## Computed effective electron mass and elastic constant C44 across crystals with the half-Heusler structure

Here we compare effective electron mass and elastic constant C44 for 6 crystals with the half-Heusler structure. The values come from calculations with vdW-DF-cx, run in SIESTA 5.4.2.

```
crystal  electron mass (mₑ)  C44 (GPa)
HfNiSi                 0.64         93
ScPdP                  0.82         61
CaMgGe                 0.34         22
HfPtSi                 1.02         85
SrMgGe                 0.09         11
HfNiGe                 0.63         77
```

There is a tendency here. Crystals with a larger effective electron mass mostly show a higher elastic constant C44 too. Not every crystal fits. ScPdP has a larger effective electron mass than HfNiSi (0.82 mₑ against 0.64 mₑ), but a lower elastic constant C44 (61 GPa against 93 GPa).